**Computed volume per atom and band gap of selected crystals of space group Cm**

The volume per atom and band gap given here for 10 crystals of space group Cm are calculated values (r2SCAN+D3(BJ), the unnamed code). Mean atomic masses were computed from the formula of each crystal and are not results of the calculations.

<table>
<tr><th>crystal</th><th>mean atomic mass (u)</th><th>volume per atom (Å³)</th><th>band gap (eV)</th></tr>
<tr><td>ScAlIn2O6</td><td>39.8</td><td>11.678</td><td>3.1</td></tr>
<tr><td>NbO2</td><td>41.6</td><td>12.269</td><td>0.0</td></tr>
<tr><td>Nb2As3P</td><td>73.6</td><td>17.429</td><td>0.0</td></tr>
<tr><td>NbW2S6</td><td>72.5</td><td>18.275</td><td>0.0</td></tr>
<tr><td>Ta2WMoS8</td><td>74.8</td><td>18.684</td><td>0.0</td></tr>
<tr><td>Cu2AuSn3</td><td>113.4</td><td>19.704</td><td>0.0</td></tr>
<tr><td>NbWSe2S2</td><td>83.1</td><td>19.720</td><td>0.0</td></tr>
<tr><td>Ti3TeS5</td><td>47.9</td><td>20.672</td><td>0.2</td></tr>
<tr><td>Ga3Tl3TeSe5</td><td>112.1</td><td>28.658</td><td>0.5</td></tr>
<tr><td>Hf2Te3Se</td><td>136.5</td><td>29.624</td><td>0.0</td></tr>
</table>

The volume per atom ranges from 11.678 Å³ for ScAlIn2O6 to 29.624 Å³ for Hf2Te3Se. Crystals with a larger volume per atom tend to have a higher mean atomic mass, although not without exception. Ti3TeS5 and Ta2WMoS8 do not follow this trend. Ti3TeS5 has the larger volume per atom (20.672 Å³ against 18.684 Å³), but its mean atomic mass is lower (47.9 u against 74.8 u).